### Results for point defects in crystals that contain cobalt: change in volume per atom, density of states near the Fermi level and distance to the site's neighbours

I have now computed change in volume per atom, density of states near the Fermi level and distance to the site's neighbours for 11 point defects in crystals that contain cobalt with PBEsol, running GPAW, and the results are collected in the following table.

\begin{tabular}{lrrrrr}
\hline
crystal & crystal structure & defect & change in volume (\%) & DOS within 0.4 eV of the Fermi level (states/eV per atom) & mean distance to neighbours (Å) \\
\hline
YCo2B2 & I4/mmm & Fe-doped, cell of 25 atoms & 0.456 & 0.41 & 1.9786 \\
ZrCo2 & cubic Laves & 25\% Hf & -0.273 & 1.27 & 2.8477 \\
Co3Cu & P-6m2 & 16.7\% Ni & 0.092 & 1.00 & 2.4523 \\
Co2NiSi6 & P-3m1 & 16.7\% In & 9.325 & 0.33 & 2.5743 \\
NbCo2 & cubic Laves & Mo-doped, cell of 24 atoms & -0.568 & 1.55 & 2.7623 \\
AlCoCu & P3m1 & 25\% Pt & 2.325 & 0.84 & 2.6219 \\
Al4Co2NiAg & Pmmm & 25\% Au & 4.784 & 0.45 & 2.6051 \\
CoNiPt & P3m1 & 25\% Cu & 0.574 & 1.12 & 2.5909 \\
V3Co & Pm-3n & 12.5\% Ga & 1.109 & 1.05 & 2.6208 \\
ScCo2Si2 & I4/mmm & Pt-doped, cell of 25 atoms & 1.841 & 0.56 & 2.3544 \\
TiNbCo6 & P4/mmm & Ta-doped, cell of 32 atoms & 0.076 & 1.27 & 2.5344 \\
\hline
\end{tabular}

- As far as I can see, the change in volume per atom tends to run against the density of states near the Fermi level: where the density of states near the Fermi level is higher, the change in volume per atom is usually smaller.
- The trend does not hold for AlCoCu with 25% Pt and Fe-doped YCo2B2. Although the density of states near the Fermi level of AlCoCu with 25% Pt is higher (0.84 states/eV per atom compared with 0.41 states/eV per atom), its change in volume per atom of 2.325 % is larger than the 0.456 % of Fe-doped YCo2B2.
- CoNiPt with 25% Cu and Co3Cu with 16.7% Ni break the tendency as well. In my results CoNiPt with 25% Cu has the higher density of states near the Fermi level, 1.12 states/eV per atom against 1.00 states/eV per atom for Co3Cu with 16.7% Ni, while its change in volume per atom of 0.574 % is larger than the 0.092 % I obtained for Co3Cu with 16.7% Ni.
- Co2NiSi6 with 16.7% In comes out with the largest change in volume per atom in the table, 9.325 %, while the smallest change in volume per atom, -0.568 %, belongs to Mo-doped NbCo2.